# Crystals of two elements: mean nearest-neighbour distance, density and Fermi velocity

The table below lists the mean nearest-neighbour distance, density and Fermi velocity of 9 crystals of two elements, which we calculate with r2SCAN+D4 in VASP 6.6.1.

| crystal | structure | mean nearest-neighbour distance (Å) | density (g/cm³) | mean Fermi velocity (×10⁵ m/s) |
|---|---|---|---|---|
| Cu2O | antifluorite | 2.1998 | 7.25 | 1.1 |
| LiGd | CsCl type | 3.2503 | 5.16 | 3.7 |
| InSe | zinc blende | 2.8098 | 4.71 | 4.9 |
| LaHg2 | P6/mmm | 3.0635 | 11.37 | 5.3 |
| LaCu2 | P6/mmm | 2.6972 | 7.24 | 5.7 |
| LaC2 | I4/mmm | 1.7375 | 5.32 | 7.6 |
| SiC | Pmma | 1.7571 | 3.16 | 8.6 |
| Al2Cu | antifluorite | 2.4731 | 4.19 | 11.9 |
| Al3Cu | Cu3Au type | 2.7357 | 4.14 | 12.5 |

As a rule, where the density is higher, the Fermi velocity is lower. The tendency does not hold for LaHg2 and LiGd. With 11.37 g/cm³ against 5.16 g/cm³, LaHg2 has the higher density, yet its Fermi velocity (5.3 ×10⁵ m/s) is higher than that of LiGd (3.7 ×10⁵ m/s). Al3Cu shows the highest Fermi velocity in the table, at 12.5 ×10⁵ m/s, while Cu2O has the lowest, at 1.1 ×10⁵ m/s.